Computed Poisson's ratio and density, crystals that contain arsenic

I used SIESTA 5.4.2 with PW91 to calculate the Poisson's ratio and density of the 10 crystals that contain arsenic in this table. Mean atomic mass is taken from the formula and is not an output of the runs.

| crystal | structure | Poisson's ratio | density (g/cm³) | mean atomic mass (u) |
|---|---|---|---|---|
| MgCdAsCl | P-6m2 | 0.3398 | 3.9 | 61.77 |
| Al4As3P | Cm | 0.2536 | 3.3 | 45.46 |
| MgSiAs2 | I-42d | 0.2926 | 3.4 | 50.56 |
| AlIn3BiAs3 | Amm2 | 0.2930 | 5.4 | 100.65 |
| Ca3GeAs | Pm-3m | 0.2563 | 2.7 | 53.56 |
| InAs | zinc blende | 0.2842 | 5.3 | 94.87 |
| Al3As2N | I-4m2 | 0.2689 | 3.7 | 40.80 |
| KMgAs | P4/nmm | 0.2206 | 2.8 | 46.11 |
| Li3As | Fm-3m | 0.1729 | 2.7 | 23.94 |
| AlIn2SbAs2 | I-4m2 | 0.2784 | 4.9 | 88.04 |

Of all entries, MgCdAsCl comes out with the highest Poisson's ratio (0.3398). The lowest Poisson's ratio is that of Li3As, at 0.1729. Sorting by density roughly sorts by Poisson's ratio too, since higher densities tend to come with higher Poisson's ratios. One pair that does not fit is InAs (density 5.3 g/cm³, Poisson's ratio 0.2842) and MgCdAsCl (density 3.9 g/cm³, Poisson's ratio 0.3398). The density of InAs is higher, and still its Poisson's ratio is lower.